For 8 crystals of space group I-4, I calculated the bulk modulus and longitudinal speed of sound with PBEsol in VASP 6.6.1. The results are in the table below.

| crystal | bulk modulus (GPa) | longitudinal speed of sound (km/s) |
|---|---|---|
| Ga2CdTe4 | 30.62 | 3.06 |
| WMoPb2O8 | 74.59 | 3.77 |
| Ga4InSb4P | 54.41 | 4.19 |
| ZnAl2Te4 | 34.44 | 3.54 |
| Mg2HfSiAs4 | 59.77 | 4.18 |
| InTlTe5 | 19.41 | 2.36 |
| MgZnSi2As4 | 68.54 | 5.25 |
| ZnBeGaCuS4 | 87.85 | 6.00 |

Crystals with a higher bulk modulus tend, on the whole, to have a higher longitudinal speed of sound as well. An exception can be seen in WMoPb2O8, whose bulk modulus (74.59 GPa) is higher than that of Ga4InSb4P (54.41 GPa), while its longitudinal speed of sound (3.77 km/s) is lower than that of Ga4InSb4P (4.19 km/s).